Calculations with PBE+D3(BJ) in GPAW have given us the electron affinity and band gap of 8 films with (110) faces, which are set out in the table below. All calculations start from structures that had previously been relaxed with LDA.

| crystal | crystal structure | film | electron affinity (eV) | band gap (eV) |
|---|---|---|---|---|
| MgO(110) | – | 8 Å, Mg at the surface | 2.6 | 2.837 |
| GaSb(110) | zinc blende | 8.6 Å | 3.9 | 0.573 |
| BeSe(110) | zinc blende | 9.0 Å | 1.7 | 4.217 |
| SiS2(110) | I-42d | 17.1 Å | 4.3 | 2.370 |
| Mg3Cd2O5(110) | – | 8 Å, Cd at the surface | 4.3 | 0.919 |
| SiO2(110) | rutile | 8.8 Å | 4.0 | 3.516 |
| Si2N2O(110) | Cmc2_1 | 9.3 Å | 2.7 | 3.713 |
| ZnSnP2(110) | I-42d | 7.9 Å | 4.5 | 0.652 |

As the band gap becomes larger, the electron affinity generally becomes smaller, though a few crystals may depart from this pattern. This tendency does not hold everywhere. SiS2(110) has a larger band gap than GaSb(110) (2.370 eV against 0.573 eV), yet its electron affinity of 4.3 eV is larger than the 3.9 eV of GaSb(110). Among these crystals, ZnSnP2(110) has the largest electron affinity, at 4.5 eV, while BeSe(110) has the smallest, at 1.7 eV.